**Crystals of space group R3m: volume per atom and density**

We calculated the volume per atom and density of 13 crystals of space group R3m with PET-MAD-S 1.6. The runs were done in UPET 0.3.1. The table shows the results. Mean atomic mass is fixed by the formula. It is not an output of the calculations.

| crystal | volume per atom (Å³) | mean atomic mass (u) | density (g/cm³) |
|---|---|---|---|
| MgSnBi2 | 37.455 | 140.2 | 6.218 |
| SnTe | 32.708 | 123.2 | 6.253 |
| Zr2NiPtSn2 | 20.366 | 112.3 | 9.154 |
| Ga3InSb4 | 30.422 | 101.4 | 5.534 |
| ZnPbSeS | 28.303 | 95.9 | 5.627 |
| AlGa3Sb4 | 29.058 | 90.4 | 5.166 |
| MgGeBiP | 26.518 | 84.2 | 5.274 |
| Al8Bi4AsP3 | 26.301 | 76.2 | 4.812 |
| Cu4SnAs10 | 22.672 | 74.8 | 5.479 |
| Ge9C | 20.657 | 66.6 | 5.351 |
| SrGeS3 | 22.290 | 51.3 | 3.821 |
| AlBAs2 | 18.237 | 46.9 | 4.271 |
| AlGa4N5 | 11.187 | 37.6 | 5.580 |

The mean atomic mass and the density tend to rise together. A higher mean atomic mass mostly goes with a higher density. The tendency does not hold for AlGa3Sb4 and AlGa4N5. The mean atomic mass of AlGa3Sb4 is higher (90.4 u, against 37.6 u for AlGa4N5). Its density is lower (5.166 g/cm³, against 5.580 g/cm³). AlGa3Sb4 is less dense than AlGa4N5 because its atoms take up more room. The volumes per atom are 29.058 Å³ and 11.187 Å³. This outweighs the heavier atoms of AlGa3Sb4. The density is highest for Zr2NiPtSn2 (9.154 g/cm³) and lowest for SrGeS3 (3.821 g/cm³).